With LDA in CP2K, we calculate the elastic constant C11, elastic constant C12 and density of states near the Fermi level of 6 crystals that contain tellurium and list them below.

```
crystal           C11 (GPa)  C12 (GPa)  DOS within 0.2 eV of the Fermi level (states/eV per atom)
YTe (rock salt)      194.18      15.06                                                      0.529
CdTe (rock salt)     114.37      35.02                                                      0.458
SnBiSbTe4 (R3m)       85.00      20.79                                                      0.324
Hg2TeS (R3m)          75.43      41.44                                                      0.085
InBiSb2Te6 (R3m)      73.97      30.20                                                      0.077
GaSbTe2Se (R3m)       58.01      52.25                                                      0.184
```

Where the density of states near the Fermi level is higher, the elastic constant C11 tends to be higher too. GaSbTe2Se and Hg2TeS break the tendency. The density of states near the Fermi level is higher for GaSbTe2Se (0.184 states/eV per atom, against 0.085 states/eV per atom), while the elastic constant C11 is lower for GaSbTe2Se (58.01 GPa, against 75.43 GPa). YTe has the highest density of states near the Fermi level in the table, 0.529 states/eV per atom, and InBiSb2Te6 has the lowest density of states near the Fermi level, 0.077 states/eV per atom. If we take the 3 crystals that contain antimony, their density of states near the Fermi level averages 0.195 states/eV per atom. The rest average 0.357 states/eV per atom.